**Distance to the site's neighbours and maximum gap near the Fermi level calculated for aluminium-doped crystals**

Using the unnamed code, the distance to the site's neighbours and maximum gap near the Fermi level were calculated at the r2SCAN level for 19 aluminium-doped crystals, and the values are summarised in the following table.

```
crystal      crystal structure                                                                defect  mean distance to neighbours (Å)  max. gap near the Fermi level (eV)
ZnCu2GeSe4               I-42m                                            Al-doped, cell of 32 atoms                            2.399                                0.28
Si3Ge5Sn2                 Imm2                                            Al-doped, cell of 30 atoms                            2.469                                0.40
Ga4SnSb2Te               I-42m                                            Al-doped, cell of 32 atoms                            2.677                                0.42
Mg2Ge             antifluorite                                            Al-doped, cell of 48 atoms                            2.662                                0.43
SiGe                       R3m  Al-doped, +0.5% biaxial strain in the (0001) plane, cell of 32 atoms                            2.440                                0.63
ZnCdTe2                   P3m1                                            Al-doped, cell of 36 atoms                            2.726                                1.00
Zn2SiGeAs4                 I-4                                            Al-doped, cell of 32 atoms                            2.436                                1.01
In2S3                     R-3c                                            Al-doped, cell of 30 atoms                            2.471                                1.15
Ga4In2As3P3                 P1                                            Al-doped, cell of 36 atoms                            2.436                                1.19
Ga2Te5                    I4/m                                            Al-doped, cell of 56 atoms                            2.649                                1.31
MgZn5O6                   P3m1                                            Al-doped, cell of 36 atoms                            1.795                                1.36
PtN2                      Pa-3                                            Al-doped, cell of 48 atoms                            2.046                                1.49
SiTe2                        –                                     Al-doped, sheet, cell of 24 atoms                            2.625                                1.58
MgZnO2                    R-3m                                            Al-doped, cell of 32 atoms                            1.968                                2.84
Rb2SnCl6                 Fm-3m                                            Al-doped, cell of 36 atoms                            2.318                                2.96
ZnSiN2                   I-42d                                            Al-doped, cell of 32 atoms                            1.944                                3.61
Mg5Zn2O7                  C2/m                                            Al-doped, cell of 42 atoms                            1.971                                3.72
SiO2                        C2                                            Al-doped, cell of 24 atoms                            1.741                                6.20
CO2                     P3_121                                            Al-doped, cell of 54 atoms                            1.692                                6.90
```

Al-doped ZnCdTe2 shows the largest distance to the site's neighbours (2.726 Å) and Al-doped CO2 the smallest (1.692 Å). The distance to the site's neighbours broadly decreases as the maximum gap near the Fermi level increases across the table. Al-doped Ga2Te5 and Al-doped ZnCu2GeSe4 depart from this pattern: with 1.31 eV against 0.28 eV, Al-doped Ga2Te5 has the larger maximum gap near the Fermi level, yet its distance to the site's neighbours of 2.649 Å is larger than the 2.399 Å found for Al-doped ZnCu2GeSe4. Another departure from the tendency concerns Al-doped SiTe2 and Al-doped Zn2SiGeAs4, with maximum gap near the Fermi level values of 1.58 eV and 1.01 eV and distance to the site's neighbours values of 2.625 Å and 2.436 Å, respectively, so that the larger maximum gap near the Fermi level is here accompanied by the larger distance to the site's neighbours. Crystals that contain oxygen, of which there are 5, show a mean distance to the site's neighbours of 1.833 Å, against 2.450 Å for the rest of the table.